### Work function and density of states near the Fermi level of films with (11-20) faces

For 12 films with (11-20) faces, the work function and density of states near the Fermi level below were computed with LDA using CP2K. Before these calculations, the structures were relaxed using PBEsol.

| crystal | crystal structure | film | work function (eV) | DOS within 0.2 eV of the Fermi level (states/eV per atom) |
|---|---|---|---|---|
| YSc(11-20) | WC type | 10.3 Å | 3.16 | 2.00 |
| AlNi(11-20) | P3m1 | 5.4 Å | 4.41 | 0.84 |
| TiP(11-20) | P6_3/mmc | 3.5 Å | 5.25 | 0.58 |
| Co2NiSi6(11-20) | P-3m1 | 5.6 Å | 5.03 | 0.52 |
| ZnNiSn2(11-20) | P-3m1 | 8.3 Å | 4.70 | 0.50 |
| MoB2(11-20) | R-3m | 9.0 Å | 5.30 | 0.43 |
| TiAlN2(11-20) | P3m1 | 7.9 Å | 3.42 | 0.42 |
| ZnAl3C3(11-20) | R3m | 8.4 Å | 4.97 | 0.38 |
| CuAg(11-20) | P3m1 | 6.9 Å | 4.70 | 0.29 |
| AlCu(11-20) | WC type | 11.0 Å | 4.18 | 0.28 |
| AlInSbAs(11-20) | R3m | 7.8 Å | 4.17 | 0.27 |
| Si7Pb(11-20) | R3m | 9.9 Å | 4.65 | 0.27 |

No clear link between density of states near the Fermi level and work function appears in these values.